**Values of density of states near the Fermi level and mean nearest-neighbour distance for crystals that contain copper**

The table below lists the density of states near the Fermi level and mean nearest-neighbour distance of 8 crystals that contain copper, calculated with revPBE in SIESTA.

```json
[
  {"crystal": "CuW3 (Cu3Au type)", "DOS within 0.2 eV of the Fermi level (states/eV per atom)": 0.546, "mean nearest-neighbour distance (Å)": 2.79},
  {"crystal": "Al5CuAg4 (P-6m2)", "DOS within 0.2 eV of the Fermi level (states/eV per atom)": 0.275, "mean nearest-neighbour distance (Å)": 2.77},
  {"crystal": "ZrCu (Cmcm)", "DOS within 0.2 eV of the Fermi level (states/eV per atom)": 1.004, "mean nearest-neighbour distance (Å)": 2.68},
  {"crystal": "AlCu (CsCl type)", "DOS within 0.2 eV of the Fermi level (states/eV per atom)": 0.356, "mean nearest-neighbour distance (Å)": 2.61},
  {"crystal": "Al2Cu (P-3m1)", "DOS within 0.2 eV of the Fermi level (states/eV per atom)": 0.249, "mean nearest-neighbour distance (Å)": 2.61},
  {"crystal": "Ni3Cu3Sn2 (Pm)", "DOS within 0.2 eV of the Fermi level (states/eV per atom)": 0.551, "mean nearest-neighbour distance (Å)": 2.59},
  {"crystal": "Ni5CuBi2 (Amm2)", "DOS within 0.2 eV of the Fermi level (states/eV per atom)": 1.134, "mean nearest-neighbour distance (Å)": 2.57},
  {"crystal": "AlNiCu2 (F-43m)", "DOS within 0.2 eV of the Fermi level (states/eV per atom)": 0.422, "mean nearest-neighbour distance (Å)": 2.53}
]
```

The mean nearest-neighbour distance and the density of states near the Fermi level of these crystals show no evident connection. Of the crystals listed, Ni5CuBi2 has the highest density of states near the Fermi level, at 1.134 states/eV per atom, and Al2Cu has the lowest, at 0.249 states/eV per atom.